**Films that contain bismuth: electron affinity and ionisation energy**

Below, the table shows the electron affinity and ionisation energy of 7 films that contain bismuth, as we calculate them with r2SCAN in the unnamed plane-wave code. For the geometry, we rely on a prior relaxation with PBEsol.

| crystal | crystal structure | film | electron affinity (eV) | ionisation energy (eV) |
|---|---|---|---|---|
| In2Ag3BiO6(010) | C2/m | 5.1 Å | 3.5 | 4.912 |
| Ca4Bi2O(100) | I4/mmm | 9.4 Å | 2.7 | 3.080 |
| AlBiO3(11-20) | R3c | 5.4 Å | 1.9 | 4.708 |
| Bi2SeO2(100) | I4/mmm | 3.9 Å | 3.3 | 5.134 |
| GeBi2Te2Se2(10-11) | R-3m | 10.7 Å | 4.6 | 4.610 |
| Bi2Se3(010) | Pnma | 8.2 Å | 4.2 | 5.707 |
| CuBiTeO(100) | P4/nmm | 8.0 Å | 3.6 | 3.859 |

The ionisation energy ranges from 3.080 eV for Ca4Bi2O(100) up to 5.707 eV for Bi2Se3(010). We find no clear connection between the ionisation energy and the electron affinity of these crystals.